Elastic constant C11, bulk modulus and elastic constant C33 of crystals that contain platinum

This entry lists 11 crystals that contain platinum together with their elastic constant C11, bulk modulus and elastic constant C33, which I obtained from PET-OMAD-S calculations in UPET.

| crystal | C11 (GPa) | bulk modulus (GPa) | C33 (GPa) |
|---|---|---|---|
| CaZnGaPt (R3m) | 148 | 64 | 66.03 |
| Al2InPt (P-3m1) | 117 | 78 | 187.14 |
| MgPt (WC type) | 128 | 120 | 201.84 |
| Al2CdPt (P-3m1) | 98 | 58 | 209.09 |
| Al3PtRhIr (P4mm) | 307 | 199 | 217.85 |
| Ag5Pt3 (R-3m) | 273 | 166 | 249.60 |
| SrGa2Pt3 (P6/mmm) | 210 | 134 | 269.26 |
| TiAlPt2 (P4mm) | 184 | 166 | 281.26 |
| HfPt2 (I4/mmm) | 239 | 203 | 304.89 |
| NiPtRu2 (P-6m2) | 449 | 285 | 468.92 |
| PtRu5 (P-6m2) | 546 | 308 | 560.07 |

The bulk modulus ranges from 58 GPa for Al2CdPt to 308 GPa for PtRu5. There is a tendency for the bulk modulus to be higher in crystals whose elastic constant C11 is higher, but it does not hold for every pair. CaZnGaPt does not fit this: its elastic constant C11 is higher than that of Al2InPt (148 GPa against 117 GPa), yet its bulk modulus is lower (64 GPa against 78 GPa).